Listed here are 17 crystals that contain tantalum together with their Debye temperature, Young's modulus, bulk modulus and mean nearest-neighbour distance. The calculations used MACE-MPA-0 as implemented in MACE.

<table>
<tr><th>crystal</th><th>structure</th><th>elastic Debye temperature (K)</th><th>Young's modulus (GPa)</th><th>bulk modulus (GPa)</th><th>mean nearest-neighbour distance (Å)</th></tr>
<tr><td>TaVO4</td><td>Cmmm</td><td>479</td><td>197.8</td><td>183.9</td><td>2.002</td></tr>
<tr><td>TaNb2VO8</td><td>Cmmm</td><td>524</td><td>215.6</td><td>203.9</td><td>2.013</td></tr>
<tr><td>TiTaWN3</td><td>P-62m</td><td>379</td><td>201.6</td><td>281.6</td><td>2.047</td></tr>
<tr><td>TiTa2NbV2C4</td><td>Pm</td><td>507</td><td>288.3</td><td>253.5</td><td>2.121</td></tr>
<tr><td>Ti2Ta2CN</td><td>Pm</td><td>421</td><td>237.8</td><td>214.2</td><td>2.125</td></tr>
<tr><td>TaMo7N8</td><td>P3m1</td><td>628</td><td>430.0</td><td>370.9</td><td>2.176</td></tr>
<tr><td>Ta3Nb3P4C2</td><td>P-3m1</td><td>368</td><td>179.0</td><td>171.3</td><td>2.366</td></tr>
<tr><td>TaVCo6</td><td>Cmme</td><td>436</td><td>240.0</td><td>209.9</td><td>2.468</td></tr>
<tr><td>Ta3AsP2</td><td>Cm</td><td>430</td><td>313.8</td><td>206.1</td><td>2.525</td></tr>
<tr><td>Ta3Cr5</td><td>P4/mmm</td><td>368</td><td>223.0</td><td>234.1</td><td>2.596</td></tr>
<tr><td>LaTaCoAu</td><td>Amm2</td><td>169</td><td>60.9</td><td>85.7</td><td>2.645</td></tr>
<tr><td>TaNbCoRu5</td><td>Immm</td><td>400</td><td>271.6</td><td>259.5</td><td>2.737</td></tr>
<tr><td>HfTaNbRu3</td><td>P4mm</td><td>246</td><td>122.2</td><td>178.9</td><td>2.741</td></tr>
<tr><td>TaVW2</td><td>P4/mmm</td><td>320</td><td>244.2</td><td>283.4</td><td>2.749</td></tr>
<tr><td>TaNb3Rh12</td><td>Im-3m</td><td>466</td><td>360.0</td><td>271.3</td><td>2.764</td></tr>
<tr><td>Ta4NbMo</td><td>C2/m</td><td>239</td><td>136.2</td><td>214.3</td><td>2.787</td></tr>
<tr><td>YTaW4</td><td>F-43m</td><td>277</td><td>193.7</td><td>222.3</td><td>2.861</td></tr>
</table>

On the whole, mean nearest-neighbour distance runs against Debye temperature: where the Debye temperature is higher, the mean nearest-neighbour distance tends to be smaller. Compare TaNb3Rh12 with Ta3Nb3P4C2. TaNb3Rh12 has the higher Debye temperature, 466 K against 368 K, and still its mean nearest-neighbour distance of 2.764 Å is larger than the 2.366 Å of Ta3Nb3P4C2. The tendency also fails for TaVCo6 and TiTaWN3. Although TaVCo6 has the higher Debye temperature of the two (436 K versus 379 K), its mean nearest-neighbour distance is larger: 2.468 Å against 2.047 Å.